### Volume per atom and density of crystals of space group C2/m: calculated values

Calculations with PBE in GPAW were made for 8 crystals of space group C2/m, and the volume per atom and density obtained from them are listed below. The mean atomic mass was not a result of the calculations. It followed directly from the formula.

```
crystal,volume per atom (Å³),mean atomic mass (u),density (g/cm³)
SiGe2Sn,25.75,73.01,4.71
Li2Au3Cl6,24.84,74.32,4.97
Ge3Sn2Se5,24.65,85.02,5.73
In,27.58,114.82,6.91
Al13Os4,15.57,65.39,6.97
HfNb2C3,11.65,66.72,9.51
In2Au3Sn2,24.18,151.14,10.38
NbW7,16.31,172.47,17.56
```

Of all the crystals listed, In had the largest volume per atom and HfNb2C3 the smallest. As a tendency, the density decreased across the table as the volume per atom increased.

One exception was In: its volume per atom was larger than that of Li2Au3Cl6 (27.58 Å³ against 24.84 Å³), yet its density, 6.91 g/cm³, was higher than the 4.97 g/cm³ of Li2Au3Cl6. The higher density of In came from its heavier atoms. Their mean mass of 114.82 u exceeded the 74.32 u of Li2Au3Cl6 by enough to outweigh the larger volume per atom of In, as density is the mean atomic mass divided by that volume. A further exception was In2Au3Sn2. Its volume per atom (24.18 Å³) was larger than that of Al13Os4 (15.57 Å³), yet its density (10.38 g/cm³) was higher than the 6.97 g/cm³ found for Al13Os4. In2Au3Sn2 turned out denser than Al13Os4 despite its larger volume per atom, because its atoms were heavier on average. The mean atomic masses were 151.14 u and 65.39 u, and since density is mass over volume per atom, this accounted for the result. Averaged over the 3 crystals that contain tin, the volume per atom came to 24.86 Å³, against 19.19 Å³ for the remaining crystals.

PBE usually gives volumes slightly larger than measured, and so densities slightly too low.